# Volumes per atom of crystals of three elements

Take 17 crystals of three elements. Their volumes per atom were worked out with PBE in VASP 6.6.1, and that is what the table shows. Keep in mind that the mean atomic mass is fixed by the formula and isn't calculated.

```
crystal             volume per atom (Å³)  mean atomic mass (u)
SiPbAs (P4/nmm)                     23.4                   103
TaCuSe3 (P4mm)                      22.5                    96
Ta2Al3Sn (P-4m2)                    18.3                    94
Pd3PtB2 (P6/mmm)                    14.3                    89
YPtS2 (P-6m2)                       19.5                    87
Ga2SbAs (R3m)                       26.9                    84
La2AlF (P4/mmm)                     27.1                    81
Cd3SeS2 (P6_3mc)                    27.6                    80
Mo2Se2S (P4/mmm)                    24.1                    76
Zn2SeS (P4/mmm)                     19.2                    60
Na2Te2H (P4/mmm)                    27.8                    60
BaCaS2 (P4/mmm)                     29.2                    60
LiGeN (Cmcm)                        11.7                    31
Na3Ti2O (P6/mmm)                    37.0                    30
Si2GeF4 (I4/mmm)                    14.3                    29
VAl4N2 (P1)                         12.1                    27
CaScBe2 (P6_3/mmc)                  21.1                    26
```

Knowing the volume per atom of a crystal here doesn't tell you much about its mean atomic mass, since the two aren't related in any obvious way. Of all the crystals here, the volume per atom is largest for Na3Ti2O (37.0 Å³) and smallest for LiGeN (11.7 Å³).